The minimum direct gap, surface energy and electron affinity of films with (11-20) faces

Calculated values of the minimum direct gap, surface energy and electron affinity are given below for 9 films with (11-20) faces. They were obtained with PBEsol, using GPAW 26.7.0 with local orbitals.

```
crystal,crystal structure,film,minimum direct gap (eV),surface energy (J/m²),electron affinity (eV)
Zn2AsI(11-20),P3m1,6.2 Å,1.85,0.4,3.53
In2SbAs(11-20),R3m,4.5 Å,1.59,0.4,3.53
LiCuBrCl(11-20),P3m1,15.5 Å,1.58,0.1,2.76
InAlSb2(11-20),P3m1,4.5 Å,1.48,0.5,3.58
GaAlAs2(11-20),P3m1,6.0 Å,1.27,0.7,4.48
AlInSbAs(11-20),P3m1,6.5 Å,1.05,0.6,4.30
GeS(11-20),R3m,5.6 Å,0.77,0.6,4.03
InN(11-20),wurtzite,7.1 Å,0.70,1.5,4.87
In2PN(11-20),P3m1,5.7 Å,0.68,0.7,4.56
```

- Among the crystals listed, Zn2AsI(11-20) has the largest minimum direct gap, at 1.85 eV, whereas the smallest minimum direct gap, 0.68 eV, belongs to In2PN(11-20).
- The minimum direct gap tends to be smaller where the electron affinity is larger.
- The tendency does not hold for GaAlAs2(11-20) and GeS(11-20). Here GaAlAs2(11-20) has the larger electron affinity (4.48 eV, against 4.03 eV for GeS(11-20)), but its minimum direct gap, 1.27 eV, is larger than the 0.77 eV found for GeS(11-20).
- The comparison of GaAlAs2(11-20) with In2PN(11-20) is instructive. With an electron affinity of 4.48 eV and 4.56 eV, respectively, the two are almost alike in this respect, but their minimum direct gaps of 1.27 eV and 0.68 eV are clearly distinct.